**Results on density of states near the Fermi level and formation energy for crystals that contain rhodium**

So far, 19 crystals that contain rhodium have been calculated with PBE in VASP 6.6.1, and their density of states near the Fermi level and formation energy are listed in the table. Mean atomic masses were taken from the formulas, not from the calculations.

```
crystal        structure  mean atomic mass (u)  DOS within 0.2 eV of the Fermi level (states/eV per atom)  formation energy (eV/atom)
Co2Rh               C2/m                    74                                                       1.37                        0.07
Co3Rh         Cu3Au type                    70                                                       1.34                        0.05
Rh2Ir          CdI2 type                   133                                                       1.23                       -0.01
RhIr                Pmmm                   148                                                       1.16                       -0.01
RhRu                R-3m                   102                                                       1.06                        0.05
TiAlNiRh            P4mm                    59                                                       0.88                       -0.72
NbCo3Rh3W          P-4m2                    95                                                       0.82                       -0.25
Co3Rh3WMo          P-4m2                    96                                                       0.82                       -0.09
Fe2Ni5Rh            Pmmm                    64                                                       0.75                       -0.07
PtRhO4              Cmmm                    60                                                       0.71                       -0.65
Cu6PtRh            P-6m2                    85                                                       0.57                       -0.03
PtRhPb4             I422                   188                                                       0.57                       -0.10
KInRh       half-Heusler                    86                                                       0.56                        0.36
RhW               P4/mmm                   143                                                       0.49                       -0.16
Al4Co3Rh           Im-3m                    48                                                       0.40                       -0.70
LaRhSi3             I4mm                    65                                                       0.36                       -0.84
Al5Cu3Rh2             Cm                    53                                                       0.35                       -0.50
AlRh           CsCl type                    65                                                       0.28                       -1.08
Al4NiRhRu2          R-3m                    59                                                       0.19                       -0.81
```

For density of states near the Fermi level, the range runs from 0.19 states/eV per atom for Al4NiRhRu2 up to 1.37 states/eV per atom for Co2Rh. As a rule, a higher formation energy goes along with a higher density of states near the Fermi level in this table. Against this trend, KInRh has a higher formation energy than TiAlNiRh (0.36 eV/atom and -0.72 eV/atom), but its density of states near the Fermi level of 0.56 states/eV per atom is lower than the 0.88 states/eV per atom of TiAlNiRh. Of the crystals listed, 5 contain aluminium. Their mean density of states near the Fermi level is 0.42 states/eV per atom, while the remaining ones average 0.84 states/eV per atom.